## Point defects in crystals that contain oxygen and their maximum atomic spin moment and maximum gap near the Fermi level

Below you'll find 7 point defects in crystals that contain oxygen with their maximum atomic spin moment and maximum gap near the Fermi level. These are calculated values. The method was EV93, run in VASP. I took structures that had already been relaxed with r2SCAN.

```json
[
  {"crystal": "BaWO4", "crystal structure": "I4_1/a", "defect": "Cs-doped, cell of 24 atoms", "max. spin moment of an atom (μB)": 0.10, "max. gap near the Fermi level (eV)": 4.88},
  {"crystal": "ZrO2", "crystal structure": "P2_1/c", "defect": "Bi-doped, cell of 48 atoms", "max. spin moment of an atom (μB)": 0.23, "max. gap near the Fermi level (eV)": 2.60},
  {"crystal": "TaInO4", "crystal structure": "P2/c", "defect": "3.12% H", "max. spin moment of an atom (μB)": 0.29, "max. gap near the Fermi level (eV)": 3.35},
  {"crystal": "TiZnO3", "crystal structure": "R-3", "defect": "Ag-doped, cell of 40 atoms", "max. spin moment of an atom (μB)": 0.41, "max. gap near the Fermi level (eV)": 2.32},
  {"crystal": "La2O3", "crystal structure": "P-3m1", "defect": "5.56% Si", "max. spin moment of an atom (μB)": 0.47, "max. gap near the Fermi level (eV)": 1.23},
  {"crystal": "Ta2O5", "crystal structure": "Pmmn", "defect": "25% Al", "max. spin moment of an atom (μB)": 0.86, "max. gap near the Fermi level (eV)": 1.74},
  {"crystal": "MgMnTeO6", "crystal structure": "P312", "defect": "Te interstitial, cell of 28 atoms", "max. spin moment of an atom (μB)": 2.52, "max. gap near the Fermi level (eV)": 0.20}
]
```

Crystals with a larger maximum gap near the Fermi level mostly have a smaller maximum atomic spin moment. It is a tendency, not a strict rule. Against this, TaInO4 with 3.12% H has a larger maximum gap near the Fermi level than Bi-doped ZrO2 (3.35 eV against 2.60 eV). Its maximum atomic spin moment, 0.29 μB, is larger than that of Bi-doped ZrO2, 0.23 μB.